The table holds calculated maximum gap near the Fermi level and defect formation energy. It covers 15 point defects in crystals that contain silicon. The method is LDA, and the program is VASP 6.6.1.

```
crystal    crystal structure                                                                     defect  max. gap near the Fermi level (eV)  defect formation energy (eV)
ZrSi5N8                  I-4                                 Si vacancy (site 2 of 2), cell of 27 atoms                                2.30                         8.390
Si3N4                  I-43d                                               Si vacancy, cell of 27 atoms                                3.48                         8.202
SiC              zinc blende                                               Si vacancy, cell of 53 atoms                                0.51                         7.389
YScSi2O7                  C2                                  O vacancy (site 3 of 4), cell of 32 atoms                                3.85                         6.083
La2Si3O9              P6_3/m                                  O vacancy (2-fold site), cell of 27 atoms                                3.72                         5.803
Mg2SiGeN4                 Pc                                  N vacancy (site 4 of 4), cell of 31 atoms                                1.99                         4.664
SiSn3C4                P-43m                                                C vacancy, cell of 31 atoms                                1.09                         1.559
SiO2                  C222_1                                  O vacancy (site 3 of 3), cell of 35 atoms                                5.26                         0.823
TiSiN2O                 P2_1                                        Si-on-Ti antisite, cell of 30 atoms                                2.40                         0.369
SiGe                    Imm2                          Si-on-Ge antisite (site 5 of 5), cell of 30 atoms                                0.34                         0.034
Si4Ge3                   R3m                          Si-on-Ge antisite (site 3 of 6), cell of 42 atoms                                0.30                        −0.006
Si7Ge                    R3m  Li interstitial, +1% biaxial strain in the (0001) plane, cell of 33 atoms                                0.33                        −0.011
Si5Ge                   C2/m                                          Li interstitial, cell of 37 atoms                                0.23                        −0.016
Si2Ge                   P3m1                          Si-on-Ge antisite (site 2 of 4), cell of 48 atoms                                0.40                        −0.028
Si3Ge4Sn                Pmm2                                        Si-on-Sn antisite, cell of 32 atoms                                0.34                        −0.101
```

Where the maximum gap near the Fermi level is larger, the defect formation energy is usually higher too. The O vacancy in SiO2 and the Si vacancy in ZrSi5N8 are one exception to this. The maximum gap near the Fermi level of the O vacancy in SiO2 is larger (5.26 eV against 2.30 eV). Its defect formation energy is lower (0.823 eV against 8.390 eV).